## Longitudinal speed of sound and entropy at 298 K for a set of crystals of space group C2/m

For 11 crystals of space group C2/m, the longitudinal speed of sound and entropy at 298 K given here were calculated with PBEsol, using VASP.

| crystal | longitudinal speed of sound (km/s) | entropy at 298 K (J/(K·mol of atoms)) |
|---|---|---|
| Na2LiCo3O6 | 7.375 | 14.96 |
| CsK2La3S6 | 4.269 | 37.23 |
| Mg3Sb2 | 4.175 | 37.84 |
| TiO2 | 8.658 | 16.95 |
| Ba3SrLi4P4 | 4.806 | 32.02 |
| Sc2O3 | 7.776 | 17.60 |
| Na3Sc2InS6 | 5.516 | 29.76 |
| Ga2InCu3O6 | 5.945 | 22.19 |
| Lu2Si2O7 | 6.222 | 17.99 |
| YTlTeS | 3.341 | 44.37 |
| InCu3Rh2O6 | 5.639 | 21.40 |

The longitudinal speed of sound ranges from 3.341 km/s for YTlTeS to 8.658 km/s for TiO2. Taken as a whole, the table shows a tendency for the entropy at 298 K to be lower in crystals whose longitudinal speed of sound is higher. For TiO2 (longitudinal speed of sound 8.658 km/s, entropy at 298 K 16.95 J/(K·mol of atoms)) and Na2LiCo3O6 (longitudinal speed of sound 7.375 km/s, entropy at 298 K 14.96 J/(K·mol of atoms)), the tendency fails: the higher longitudinal speed of sound belongs to TiO2, yet its entropy at 298 K is higher.